This table holds calculated values for 10 crystals of space group Pmm2 that contain germanium. It gives their maximum zone-centre phonon frequencies without LO shift. PBEsol in the unnamed code was used. The calculations do not give the mean atomic mass. The formula does.

```
crystal	max. phonon at Γ, no LO shift (cm⁻¹)	mean atomic mass (u)
ZrNbGe2O6	731	42.5
BaZr2GeO6	708	48.8
ZrTiGePbO6	782	51.5
Ni2SiGe	367	54.5
SiGe7	385	67.1
Ni2PtSi2Ge	434	73.5
VGe2Sn	327	78.7
NbGe2Sn	283	89.2
Ge7Pb	274	89.5
GePbTeS	151	109.9
```

The mean atomic mass and the maximum zone-centre phonon frequency without LO shift tend to move in opposite directions. A higher mean atomic mass mostly goes with a lower maximum zone-centre phonon frequency without LO shift. One exception is Ni2PtSi2Ge. It has a higher mean atomic mass than Ni2SiGe (73.5 u against 54.5 u), but a higher maximum zone-centre phonon frequency without LO shift (434 cm⁻¹ against 367 cm⁻¹). Mean maximum zone-centre phonon frequency without LO shift of the 3 crystals that contain oxygen: 740 cm⁻¹. Mean maximum zone-centre phonon frequency without LO shift of the others: 317 cm⁻¹.